## Results for crystals of space group P1 that contain nitrogen: mean nearest-neighbour distance, longitudinal speed of sound and lattice parameter c

The table lists mean nearest-neighbour distance, longitudinal speed of sound and lattice parameter c for 8 crystals of space group P1 that contain nitrogen, calculated with MACE-MPA-0+D3(BJ) in MACE. Some of these crystals exist only on paper, and calculations of this kind do not show which can be made.

```
crystal,mean nearest-neighbour distance (Å),longitudinal speed of sound (km/s),c (Å)
TiSi2GeN4O2,1.705,6.0,5.450
ZrTiSi2N4O2,1.717,6.8,5.587
SiGe3N4O2,1.740,6.4,5.447
Ti2SiGeN4O2,1.751,5.5,5.664
HfSiGe2N4O2,1.760,4.9,5.624
SiGe2PbN4O2,1.775,4.5,5.656
YAl2Ga2InN6,1.949,6.9,5.746
AlGa2In3N6,1.975,6.1,5.797
```

Values of lattice parameter c run from 5.447 Å (SiGe3N4O2) up to 5.797 Å (AlGa2In3N6). Where the lattice parameter c is larger, the mean nearest-neighbour distance is usually larger too. Compared with SiGe3N4O2, TiSi2GeN4O2 has a larger lattice parameter c (5.450 Å, 5.447 Å) and still a smaller mean nearest-neighbour distance (1.705 Å, 1.740 Å). Crystals that contain germanium (5 in all) average 5.568 Å in lattice parameter c, against 5.710 Å for the remaining ones.